# Data on mean nearest-neighbour distance and density for crystals that contain arsenic

Using CP2K with PBE, we calculated the mean nearest-neighbour distance and density of 10 crystals that contain arsenic, and the results are collected in the table. Values of mean atomic mass follow from the formula alone.

| crystal | mean nearest-neighbour distance (Å) | mean atomic mass (u) | density (g/cm³) |
|---|---|---|---|
| In4Sb3As (P3m1) | 2.80 | 112 | 5.332 |
| LuPb2AsSe6 (P4/mmm) | 2.76 | 114 | 6.394 |
| In3SbAsP (Imm2) | 2.69 | 95 | 5.112 |
| In5As4P (R3m) | 2.66 | 90 | 5.145 |
| AlAs (NiAs type) | 2.65 | 51 | 4.528 |
| Ga2SbAs (R3m) | 2.55 | 84 | 5.140 |
| Ga5Sb2As2P (R3m) | 2.51 | 77 | 4.964 |
| Al2GaAs3 (I-4m2) | 2.48 | 58 | 4.078 |
| Al3In2As4N (R3m) | 2.38 | 62 | 4.471 |
| AlB2As3 (I-4m2) | 2.19 | 46 | 4.458 |

As a rule, though not always, the entries with a higher density also show a higher mean atomic mass. For In5As4P (density 5.145 g/cm³, mean atomic mass 90 u) and In3SbAsP (density 5.112 g/cm³, mean atomic mass 95 u), the tendency fails: the higher density belongs to In5As4P, yet its mean atomic mass is lower.

Of the entries, 4 contain aluminium. Their mean density is 4.384 g/cm³, against 5.348 g/cm³ for the remainder. Among all entries, LuPb2AsSe6 shows the highest density (6.394 g/cm³) and Al2GaAs3 the lowest (4.078 g/cm³). Slightly larger volumes than measured, and so slightly lower densities, are usual for PBE.